### Crystals of three elements: net spin moments per atom

This table collects calculated net spin moments per atom for 10 crystals of three elements. The calculations were carried out in VASP with SCAN. The geometries come from an earlier relaxation with PBE. It should be said that the mean atomic mass is taken from the formula and is not an output of the calculations.

| crystal | mean atomic mass (u) | net moment per atom (μB) |
|---|---|---|
| VCrO4 (Cmcm) | 27.82 | 0.500 |
| CrWO6 (P4/mmm) | 41.48 | 0.000 |
| SrRuO3 (I4/mcm) | 47.34 | 0.400 |
| TiTaO4 (Pmn2_1) | 48.80 | 0.086 |
| CdCoO2 (P4/mmm) | 50.84 | 0.750 |
| Fe2Co3Ni3 (P4mm) | 58.07 | 1.650 |
| HfVP2 (Imm2) | 72.84 | 0.238 |
| Hf3MoSi4 (Pm) | 92.97 | 0.098 |
| MnFePt (Cm) | 101.95 | 0.000 |
| TiTaAg2 (P4/mmm) | 111.14 | 0.233 |

No clear trend links the net spin moment per atom to the mean atomic mass in this set of results.